Calculated density and volume per atom are given here for 16 crystals of two elements. The method is PBEsol+SOC, and the program is the unnamed code. The mean atomic mass is taken from the formula, not from the calculations.

| crystal | structure | density (g/cm³) | mean atomic mass (u) | volume per atom (Å³) |
|---|---|---|---|---|
| CaB6 | Pm-3m | 2.5 | 14.99 | 10.0 |
| YB6 | Pm-3m | 3.8 | 21.97 | 9.7 |
| Cu2O | Pn-3m | 6.3 | 47.70 | 12.5 |
| CaSn3 | Cu3Au type | 6.4 | 99.05 | 25.8 |
| GeTe | rock salt | 6.5 | 100.11 | 25.8 |
| SnTe | rock salt | 6.6 | 123.16 | 31.1 |
| SrSn3 | Cu3Au type | 6.7 | 110.94 | 27.3 |
| BaSn3 | Cu3Au type | 7.0 | 123.37 | 29.1 |
| GaBi | zinc blende | 7.2 | 139.35 | 32.2 |
| SnO2 | P4_2/nmc | 7.3 | 50.24 | 11.4 |
| YSn3 | Cu3Au type | 7.4 | 111.26 | 25.1 |
| TlP | CsCl type | 9.2 | 117.68 | 21.1 |
| LaHg | CsCl type | 10.0 | 169.75 | 28.1 |
| TlAs | CsCl type | 10.1 | 139.65 | 23.1 |
| HgTe | rock salt | 10.1 | 164.09 | 26.9 |
| AuSn | NiAs type | 11.7 | 157.84 | 22.3 |

The table shows a tendency. As the mean atomic mass grows, the density mostly grows as well. One exception is SnTe. Its mean atomic mass of 123.16 u exceeds the 50.24 u of SnO2. Its density, 6.6 g/cm³, is nevertheless lower than the 7.3 g/cm³ of SnO2. The volume per atom of SnTe is 31.1 Å³. That of SnO2 is 11.4 Å³. This difference outweighs the heavier atoms of SnTe. As a result, SnTe is the less dense crystal. The tendency also fails for BaSn3 and YSn3. BaSn3 has the higher mean atomic mass, with 123.37 u compared with 111.26 u. Its density of 7.0 g/cm³ is nonetheless lower than the value of 7.4 g/cm³ for YSn3. BaSn3 has heavier atoms than YSn3. Its density is nevertheless lower. The extra room per atom accounts for this, with 29.1 Å³ for BaSn3 and 25.1 Å³ for YSn3. Mass per atom divided by volume per atom gives the density. One element moves down its group in CaSn3 6.4 g/cm³, SrSn3 6.7 g/cm³, BaSn3 7.0 g/cm³. The density climbs at every step.